For this exercise, the density and mean nearest-neighbour distance of 11 crystals of space group P-6 that contain nitrogen were calculated with PBE, using SIESTA, and collected in the table below.

```
crystal,density (g/cm³),mean nearest-neighbour distance (Å)
Ta5NbN6,12.9,2.09
Nb3Al3N8,3.9,1.89
TaNb2V3N6,7.8,1.99
V3Al3N8,3.2,1.79
TaNbN2,10.8,2.09
Hf3Si3N8,6.3,1.84
Zr3Si3N8,4.0,1.85
Si3Ge3N8,4.2,1.79
TaMoN2,11.2,2.07
Al3P3N8,3.1,1.68
Ta3Al3N8,6.1,1.89
```

On the whole, the mean nearest-neighbour distance was larger where the density was higher. This did not hold for Hf3Si3N8 and Nb3Al3N8. Although the density was higher for Hf3Si3N8 (6.3 g/cm³) than for Nb3Al3N8 (3.9 g/cm³), the mean nearest-neighbour distance of Hf3Si3N8 (1.84 Å) was smaller than that of Nb3Al3N8 (1.89 Å). Taking only the 5 crystals that contain tantalum, we obtained a mean density of 9.8 g/cm³, compared with 4.1 g/cm³ for all others. The highest density in the table belonged to Ta5NbN6, at 12.9 g/cm³, while Al3P3N8 had the lowest density, at 3.1 g/cm³. The values V3Al3N8 3.2 g/cm³, Nb3Al3N8 3.9 g/cm³, Ta3Al3N8 6.1 g/cm³ showed the density rising at each step as one element was taken further down its group. With PBE, calculated volumes are usually a little too large, so the densities came out slightly low.